### Calculated values of minimum direct gaps for crystals of three elements

The minimum direct gaps shown in the table for 14 crystals of three elements are not measured but computed, using PBE as implemented in VASP. It should be kept in mind that the geometries come from a prior relaxation with PBEsol. The column for mean atomic mass stands apart from the rest, because it is determined by the formula rather than obtained from the calculations.

| crystal | structure | minimum direct gap (eV) | mean atomic mass (u) |
|---|---|---|---|
| LiGaS2 | P3m1 | 0.7 | 35 |
| K5AgTe3 | P-62m | 1.2 | 76 |
| MgZnTe2 | R3m | 1.4 | 86 |
| Ti2SN2 | Cmc2_1 | 1.4 | 31 |
| ZrSiO4 | R-3m | 1.6 | 31 |
| Na5LiS6 | Amm2 | 1.7 | 26 |
| Zn6SeS5 | P-4m2 | 2.0 | 53 |
| SrTiO3 | I4/mcm | 2.0 | 37 |
| HfTi3O8 | Cm | 3.0 | 38 |
| NbBiO4 | Pnna | 3.1 | 61 |
| LaNbO4 | C2/c | 3.8 | 49 |
| Mg2ZrO4 | Imma | 4.0 | 29 |
| K2Na3Br5 | I4/mmm | 4.1 | 55 |
| LaOF | R-3m | 4.3 | 58 |

For this set of crystals, the mean atomic mass and the minimum direct gap vary largely independently of one another.